Here we look at 6 crystals with the bcc structure. For each one, WC calculations in FLEUR gave the density of states near the Fermi level and Drude plasma energy shown in the table. The structures themselves were relaxed with PBEsol, not with the method used for the values.

```
crystal,DOS within 0.2 eV of the Fermi level (states/eV per atom),Drude plasma energy (eV)
Tl,0.45,8.705
W,0.47,7.842
Mo,0.62,8.845
Cr,0.68,7.364
Nb,1.49,9.386
V,1.72,8.453
```

The Drude plasma energy does not follow the density of states near the Fermi level in any clear way here. Start with the extremes: the Drude plasma energy is highest for Nb, at 9.386 eV, and lowest for Cr, at 7.364 eV.